The table lists the mean nearest-neighbour distance and minimum direct gap of 14 crystals of three elements, calculated with PBEsol in VASP 6.6.1. The mean atomic mass is derived from the formula of each crystal and is not a calculated quantity.

```
crystal             mean atomic mass (u)  mean nearest-neighbour distance (Å)  minimum direct gap (eV)
NaMgF3 (Cmcm)                         21                               2.0494                      6.7
K3ScCl6 (Fm-3m)                       37                               2.7697                      4.1
AlGaO3 (R-3c)                         29                               1.8435                      3.0
YTaO4 (Cmmm)                          56                               2.0223                      2.7
Cs3AlO3 (P2_1/c)                      68                               2.2425                      2.5
CdPtF6 (R-3m)                         53                               1.9942                      2.5
CsSbO2 (C2/c)                         72                               2.2298                      2.4
HfCdO3 (Cm)                           68                               2.0976                      2.2
Al6AsP5 (P3m1)                        33                               2.3740                      2.1
LaLuSe3 (Pnma)                       110                               2.7822                      1.7
Hf3Ti2O10 (I4/mmm)                    53                               2.1256                      1.4
Sr2GeTe3 (P-3m1)                     105                               3.1751                      0.9
Ba3SbN (P6_3/mmc)                    110                               2.8641                      0.7
Pb2TeSe5 (C2/c)                      117                               2.7135                      0.5
```

Where the mean atomic mass is higher, the minimum direct gap is usually smaller. The tendency does not hold for YTaO4 and Al6AsP5. The mean atomic mass of YTaO4 is higher, 56 u against 33 u, but its minimum direct gap, 2.7 eV, is larger than that of Al6AsP5, 2.1 eV.